For 8 films with (010) faces, the band gap and electron affinity given here were calculated with PBEsol, using GPAW 26.7.0. Relaxation of the crystal structures had been carried out beforehand with HSE06.

```
crystal,crystal structure,film,band gap (eV),electron affinity (eV)
TaGaO4(010),P2/c,16.7 Å,3.100,4.448
NbAlO4(010),P2_12_12,9.9 Å,2.188,4.383
Al4GaAsP4(010),Cm,7.8 Å,1.289,4.237
GaHO2(010),Pnma,7.4 Å,2.594,4.070
Ga2In2Te5S(010),Cm,8.3 Å,1.300,3.844
Sr2MgSb2(010),Cmc2_1,8.8 Å,0.844,2.302
Ba2SrS3(010),Immm,9.3 Å,2.095,2.265
BaMgF4(010),Cmc2_1,21.9 Å,6.423,1.518
```

No consistent relation between the electron affinity and the band gap can be seen in these data. Separating the 4 crystals that contain gallium from the others gives mean electron affinity values of 4.150 eV and 2.617 eV respectively.